Calculated band gap, volume per atom and density for crystals that contain magnesium

For 15 crystals that contain magnesium the calculated band gap, volume per atom and density are given below. The calculations used PBEsol and were run in the unnamed code. The mean atomic masses were worked out from the formulas alone. Band gaps calculated with PBEsol are usually smaller than measured ones.

```json
[
  {"crystal": "Mg2H2O3", "structure": "P-3m1", "mean atomic mass (u)": 14.1, "band gap (eV)": 3.9, "volume per atom (Å³)": 8.47, "density (g/cm³)": 2.8},
  {"crystal": "MgO2", "structure": "Pnma", "mean atomic mass (u)": 18.8, "band gap (eV)": 3.0, "volume per atom (Å³)": 9.78, "density (g/cm³)": 3.2},
  {"crystal": "MgH2", "structure": "Pbcn", "mean atomic mass (u)": 8.8, "band gap (eV)": 3.4, "volume per atom (Å³)": 9.85, "density (g/cm³)": 1.5},
  {"crystal": "MgB2", "structure": "I4/mmm", "mean atomic mass (u)": 15.3, "band gap (eV)": 0.0, "volume per atom (Å³)": 9.88, "density (g/cm³)": 2.6},
  {"crystal": "MgH2", "structure": "CdI2 type", "mean atomic mass (u)": 8.8, "band gap (eV)": 3.3, "volume per atom (Å³)": 10.18, "density (g/cm³)": 1.4},
  {"crystal": "Mg2C3", "structure": "C2/m", "mean atomic mass (u)": 16.9, "band gap (eV)": 1.7, "volume per atom (Å³)": 10.79, "density (g/cm³)": 2.6},
  {"crystal": "MgO", "structure": "zinc blende", "mean atomic mass (u)": 20.2, "band gap (eV)": 3.5, "volume per atom (Å³)": 11.97, "density (g/cm³)": 2.8},
  {"crystal": "MgO", "structure": "P4_2/mnm", "mean atomic mass (u)": 20.2, "band gap (eV)": 3.4, "volume per atom (Å³)": 12.43, "density (g/cm³)": 2.7},
  {"crystal": "KMgF3", "structure": "cubic perovskite", "mean atomic mass (u)": 24.1, "band gap (eV)": 7.1, "volume per atom (Å³)": 12.72, "density (g/cm³)": 3.1},
  {"crystal": "Mg2C", "structure": "antifluorite", "mean atomic mass (u)": 20.2, "band gap (eV)": 0.7, "volume per atom (Å³)": 13.28, "density (g/cm³)": 2.5},
  {"crystal": "MgO", "structure": "Pm-3n", "mean atomic mass (u)": 20.2, "band gap (eV)": 2.8, "volume per atom (Å³)": 14.56, "density (g/cm³)": 2.3},
  {"crystal": "MgRh", "structure": "CsCl type", "mean atomic mass (u)": 63.6, "band gap (eV)": 0.0, "volume per atom (Å³)": 14.66, "density (g/cm³)": 7.2},
  {"crystal": "Mg3SiO", "structure": "Pm-3m", "mean atomic mass (u)": 23.4, "band gap (eV)": 0.0, "volume per atom (Å³)": 14.71, "density (g/cm³)": 2.6},
  {"crystal": "MgS", "structure": "I4mm", "mean atomic mass (u)": 28.2, "band gap (eV)": 2.7, "volume per atom (Å³)": 17.39, "density (g/cm³)": 2.7},
  {"crystal": "MgSi", "structure": "Cmcm", "mean atomic mass (u)": 26.2, "band gap (eV)": 0.0, "volume per atom (Å³)": 18.53, "density (g/cm³)": 2.3}
]
```

In most pairs of crystals, the one with the higher mean atomic mass also has the larger volume per atom. Compare MgO2 and MgH2 (CdI2 type): mean atomic mass 18.8 u and 8.8 u, volume per atom 9.78 Å³ and 10.18 Å³. Here the crystal with the higher mean atomic mass has the smaller volume per atom, against the trend. Averaged over the 3 crystals that contain hydrogen, the volume per atom is 9.50 Å³. For the rest it is 13.39 Å³. The largest volume per atom in the table belongs to MgSi (18.53 Å³), the smallest to Mg2H2O3 (8.47 Å³).